### Point defects in crystals that contain copper: distance to the site's neighbours, density of states near the Fermi level and change in volume per atom

The table lists the distance to the site's neighbours, density of states near the Fermi level and change in volume per atom of 9 point defects in crystals that contain copper. All values were calculated with PBE in VASP 6.6.1.

```
crystal     crystal structure                                                               defect  mean distance to neighbours (Å)  DOS within 0.4 eV of the Fermi level (states/eV per atom)  change in volume (%)
Hf2Cu                  I4/mmm                                           Ti-doped, cell of 27 atoms                           2.9852                                                        0.6                  -0.9
Cu5AuSn6                P-3m1                                                             16.7% In                           2.7883                                                        0.4                  -0.8
Cu4SbAs                  P4mm  P-doped, +2.25% biaxial strain in the (001) plane, cell of 24 atoms                           2.6336                                                        0.3                  -0.6
MgTiCu2                P4/mmm                                                             12.5% Ta                           2.6568                                                        0.7                   0.1
Al2Cu2Ag                  R3m                                           Ga-doped, cell of 35 atoms                           2.7889                                                        0.3                   0.2
Cu                   P6_3/mmc                                                             2.78% Zn                           2.5856                                                        0.3                   0.3
Al4NiCu2Ru               Cmmm                                                               25% Pd                           2.7591                                                        0.4                   1.2
MnCu2SnS4               I-42m                                                             12.5% Mg                           2.4567                                                        0.2                   1.8
InCu3O2                  R-3m                                            P-doped, cell of 24 atoms                           2.1731                                                        0.1                   3.1
```

The change in volume per atom tends to fall as the distance to the site's neighbours rises. When the distance to the site's neighbours is larger, the change in volume per atom is mostly smaller. An exception is Ga-doped Al2Cu2Ag. Its distance to the site's neighbours of 2.7889 Å is larger than the 2.6336 Å of P-doped Cu4SbAs. Its change in volume per atom of 0.2 % is larger than the -0.6 % of P-doped Cu4SbAs. In this table, the change in volume per atom of P-doped InCu3O2 is the largest, at 3.1 %. That of Ti-doped Hf2Cu is the smallest, at -0.9 %. Compare Cu5AuSn6 with 16.7% In and Al4NiCu2Ru with 25% Pd. Their distance to the site's neighbours is almost equal, at 2.7883 Å and 2.7591 Å. Their change in volume per atom differs, at -0.8 % and 1.2 %.